The following table gathers the surface energy, electron affinity and minimum direct gap of 14 films with (11-20) faces. All values come from calculations with PBEsol, carried out in VASP.

```
crystal            crystal structure   film  surface energy (J/m²)  electron affinity (eV)  minimum direct gap (eV)
Li2HCl(11-20)                   R-3m  5.0 Å                  0.420                    1.75                     3.27
La2SeO2(11-20)                 P-3m1  4.0 Å                  0.788                    2.02                     2.69
Zn3BeSeS3(11-20)                P3m1  9.4 Å                  0.358                    3.30                     2.50
ZnCdSe2(11-20)                  P3m1  4.1 Å                  0.266                    3.59                     2.40
MgCdSe2(11-20)                   R3m  6.4 Å                  0.447                    3.85                     1.99
Ga4InSb5(11-20)                  R3m  4.4 Å                  0.431                    3.89                     1.23
In2SbN(11-20)                    R3m  3.9 Å                  0.243                    4.01                     1.06
Hf2AgN3(11-20)                  R-3m  8.2 Å                  2.053                    3.30                     1.02
GaInAsN(11-20)                  P3m1  5.4 Å                  0.188                    4.58                     0.74
GaIn2As2P(11-20)                P3m1  6.2 Å                  0.645                    4.68                     0.70
Na2PdC2(11-20)                 P-3m1  8.9 Å                  0.444                    3.15                     0.59
GaIn3N4(11-20)                   R3m  8.6 Å                  1.386                    4.75                     0.48
Cd2SnPb2S5(11-20)                R3m  6.0 Å                  0.498                    4.39                     0.36
ZnSnN2(11-20)                   P3m1  6.8 Å                  1.283                    5.09                     0.20
```

We can see a general tendency here: where the minimum direct gap is larger, the electron affinity is mostly smaller. Ga4InSb5(11-20) is one case that doesn't fit. Its minimum direct gap of 1.23 eV is larger than the 0.59 eV of Na2PdC2(11-20). Its electron affinity of 3.89 eV is larger than the 3.15 eV of Na2PdC2(11-20).